**Debye temperature and elastic constant C11 computed for crystals that contain titanium**

The following table gives calculated values of Debye temperature and elastic constant C11 for 13 crystals that contain titanium. All calculations used MACE-MPA-0 and were run in MACE.

| crystal | structure | elastic Debye temperature (K) | C11 (GPa) |
|---|---|---|---|
| TiWSi2 | P-6m2 | 297 | 143 |
| TiAlCuRh | F-43m | 353 | 185 |
| TiNiGe | P4/nmm | 378 | 189 |
| TiWSiC | R3m | 420 | 331 |
| Ti3NbCo8 | R3m | 421 | 291 |
| TiNiGe | P-62m | 450 | 227 |
| LaYTi2O6 | P4/mmm | 534 | 354 |
| HfTiN2 | P4/mmm | 562 | 453 |
| HfTiCN | P-6m2 | 565 | 455 |
| Ti5SnN8 | R-3m | 592 | 331 |
| Ti4Co7Si6 | Im-3m | 618 | 312 |
| TiVN | P4/nmm | 681 | 374 |
| CaTiO3 | cubic perovskite | 747 | 332 |

As a rule, though not without exception, a crystal with a higher Debye temperature also has a higher elastic constant C11. The trend does not hold for every pair. Ti4Co7Si6 has the higher Debye temperature (618 K against 534 K), yet its elastic constant C11 is lower than that of LaYTi2O6 (312 GPa against 354 GPa). Another counterexample follows from the values for CaTiO3 and HfTiCN. The Debye temperature is 747 K for CaTiO3 and 565 K for HfTiCN, and the elastic constant C11 is 332 GPa for CaTiO3 and 455 GPa for HfTiCN, so CaTiO3 has the higher Debye temperature but its elastic constant C11 is lower.